### Table of minimum optical phonon frequency, volume per atom and density: crystals that contain carbon

The table lists minimum optical phonon frequency, volume per atom and density for 11 crystals that contain carbon. All values were calculated with SevenNet-0 in SevenNet.

```
crystal    structure  min. optical phonon at Γ (cm⁻¹)  volume per atom (Å³)  density (g/cm³)
SiC             R-3m                            211.5                  10.7            3.114
Sr6TeCN2      P4/mmm                           −169.1                  26.5            4.341
TiVCr2C2        P4mm                            101.6                  10.6            5.939
Mn6GaPbC2     P4/mmm                            −38.6                  12.0            8.699
TaMo3CN3        P3m1                             22.8                  12.4            8.727
HfTi2WC4        C2/m                             84.0                  10.8            9.703
TaNb2C3           Cm                             82.8                  11.3            9.824
TaNbC2           P-6                             71.7                  12.3           10.094
Ta2VC3          Immm                             85.2                  10.6           11.730
Ta2CN          P-6m2                             87.4                  11.3           14.193
W2CO           P-6m2                           −276.0                  11.4           14.377
```

Mostly, the minimum optical phonon frequency is lower in crystals whose volume per atom is larger. Against the trend, TaMo3CN3 has a larger volume per atom than W2CO, 12.4 Å³ against 11.4 Å³, and a minimum optical phonon frequency that is higher, 22.8 cm⁻¹ against −276.0 cm⁻¹. Split the table into the 3 crystals that contain nitrogen and the rest. The mean volume per atom is 16.7 Å³ in the first group and 11.2 Å³ in the second. Phonon frequencies below zero in the table are imaginary ones. Their presence means that this form of the structure is not stable.